### Formation energy, minimum optical phonon frequency and maximum zone-centre phonon frequency without LO shift of crystals of four elements: calculated values

The following table holds the formation energy, minimum optical phonon frequency and maximum zone-centre phonon frequency without LO shift of 18 crystals of four elements. The values come from calculations in UPET with PET-MAD-S 1.6.

| crystal | structure | formation energy (eV/atom) | min. optical phonon at Γ (cm⁻¹) | max. phonon at Γ, no LO shift (cm⁻¹) |
|---|---|---|---|---|
| SnBN2Cl | I-4m2 | -0.3185 | 152 | 1592.2 |
| Al5InP2N4 | P3m1 | -0.8921 | 19 | 811.0 |
| ScAl4InN6 | Cm | -1.4266 | 166 | 732.6 |
| YAlGa2N4 | P-42m | -1.0083 | 179 | 724.4 |
| TaMoSiC | R3m | -0.2992 | 156 | 644.9 |
| AlIn2AsN4 | I-42m | -0.1029 | -121 | 641.6 |
| Ti4ZnGeC2 | P-6m2 | -0.8066 | 91 | 638.0 |
| KLi2InF6 | Fm-3m | -2.5792 | -267 | 561.4 |
| GaInSbN | R3m | 0.0180 | 64 | 558.6 |
| ZrHf2TiN4 | I-4m2 | -1.9311 | 127 | 548.0 |
| Zr2ZnPbS6 | Pmm2 | -1.2241 | 13 | 418.6 |
| ZrTi2MoSi4 | Pmmm | -0.3764 | -144 | 417.7 |
| ZrNbSiGe | Pmm2 | -0.4447 | 30 | 357.5 |
| Zn5TeSe2S2 | I4mm | -0.5821 | -39 | 331.4 |
| TiTaAlRu | P4mm | -0.3716 | 110 | 312.3 |
| Na3BiSbCl9 | P3m1 | -1.4203 | -55 | 311.0 |
| Mg2Cd2Te3Se | Amm2 | -0.8901 | 30 | 277.7 |
| NaCaLaCl6 | P312 | -2.5725 | 38 | 267.8 |

Ordering the crystals by maximum zone-centre phonon frequency without LO shift gives no recognisable order in the formation energy. A similar maximum zone-centre phonon frequency without LO shift does not imply a similar formation energy: GaInSbN has 558.6 cm⁻¹ and 0.0180 eV/atom, ZrHf2TiN4 has 548.0 cm⁻¹ and -1.9311 eV/atom.

The table lists phonon frequencies, with imaginary frequencies entered as negative numbers. Any negative entry means the structure is not stable in this arrangement. Calculations of this kind do not show whether all of these crystals can be made. Some exist only on paper.